The following table gives volume per atom and density for 16 crystals of space group P-4m2. These are calculated values, obtained with VASP at the PBE level. Mean atomic mass is included for reference. It is set by the formula and is not a calculated quantity.

\begin{tabular}{lrrr}
\hline
crystal & mean atomic mass (u) & volume per atom (Å³) & density (g/cm³) \\
\hline
Cd5HgTe6 & 127 & 36.39 & 5.81 \\
Pt2SnSe3 & 124 & 20.56 & 10.04 \\
PdPtSe2 & 115 & 22.59 & 8.44 \\
Cd3Te2S & 104 & 28.78 & 6.00 \\
Cd2SeS & 84 & 27.97 & 4.99 \\
Sc2BSb3 & 78 & 20.82 & 6.19 \\
Lu2SiNF2 & 72 & 13.67 & 8.71 \\
Zn4Se3S & 66 & 22.76 & 4.84 \\
Zr2PdS3 & 64 & 17.11 & 6.23 \\
Ge3N & 58 & 17.95 & 5.36 \\
Zr2Si2C & 50 & 15.26 & 5.46 \\
Al3Si2I & 44 & 22.31 & 3.27 \\
Nb2B3C & 38 & 10.15 & 6.28 \\
Sc3BP2 & 35 & 16.33 & 3.52 \\
Al2P3 & 29 & 16.84 & 2.90 \\
Be2S & 17 & 13.11 & 2.12 \\
\hline
\end{tabular}

Crystals whose mean atomic mass is higher mostly show a larger volume per atom as well. Lu2SiNF2 and Al3Si2I are an exception: the mean atomic mass of Lu2SiNF2 is higher (72 u against 44 u), but its volume per atom of 13.67 Å³ is smaller than that of Al3Si2I (22.31 Å³).